Table of density and lattice parameter a for crystals with the cubic perovskite structure

The density and lattice parameter a of 7 crystals with the cubic perovskite structure were calculated with PET-MAD-S 1.6, using UPET, and are given in the table. Mean atomic mass is taken from the formula alone.

| crystal | mean atomic mass (u) | density (g/cm³) | a (Å) |
|---|---|---|---|
| CsSnF3 | 61.7 | 4.85 | 4.728 |
| RbZnF3 | 41.6 | 4.99 | 4.104 |
| AlBiO3 | 56.8 | 8.91 | 3.754 |
| BaZrSe3 | 93.1 | 5.33 | 5.255 |
| CsZnF3 | 51.1 | 5.67 | 4.214 |
| BaCuF3 | 51.6 | 5.71 | 4.217 |
| CsCaCl3 | 55.9 | 2.94 | 5.406 |

CsCaCl3 has the largest lattice parameter a at 5.406 Å. AlBiO3 has the smallest lattice parameter a at 3.754 Å. Lattice parameter a tends to be smaller where density is higher. One exception: the density of BaCuF3 is higher than that of RbZnF3, 5.71 g/cm³ against 4.99 g/cm³, yet its lattice parameter a, 4.217 Å, is larger than 4.104 Å.